Crystals of space group P-3m1 that contain oxygen, calculated transverse speed of sound and band gap

Below are transverse speed of sound and band gap of 10 crystals of space group P-3m1 that contain oxygen. We calculated them with the unnamed plane-wave code at the PBE level. The mean atomic mass follows directly from each formula.

```
crystal	transverse speed of sound (km/s)	mean atomic mass (u)	band gap (eV)
GaInCu2O4	2.6	47	0.3
Zn2NiO3	3.1	40	0.6
AlInCu2O4	2.9	42	0.6
Mn2NiO3	3.0	36	0.8
V2In4O7	1.4	52	0.8
AlGaCu2O4	3.5	36	1.2
BaSr2Ti3O9	4.5	40	1.8
Sr3MgNb2O9	3.9	41	2.8
Sr2MgNb2PbO9	3.5	49	2.9
YScAl2O6	4.7	28	3.8
```

The highest transverse speed of sound in the table belongs to YScAl2O6, at 4.7 km/s. The lowest belongs to V2In4O7, at 1.4 km/s. Crystals with a larger band gap mostly have a higher transverse speed of sound as well.

V2In4O7 breaks the pattern when set beside Zn2NiO3. Its band gap is larger (0.8 eV against 0.6 eV). Its transverse speed of sound, however, is lower (1.4 km/s against 3.1 km/s). The comparison of Sr2MgNb2PbO9 with BaSr2Ti3O9 gives one more exception. Here Sr2MgNb2PbO9 has the larger band gap of the two, at 2.9 eV compared with 1.8 eV. But Sr2MgNb2PbO9 has a lower transverse speed of sound, at 3.5 km/s compared with 4.5 km/s for BaSr2Ti3O9.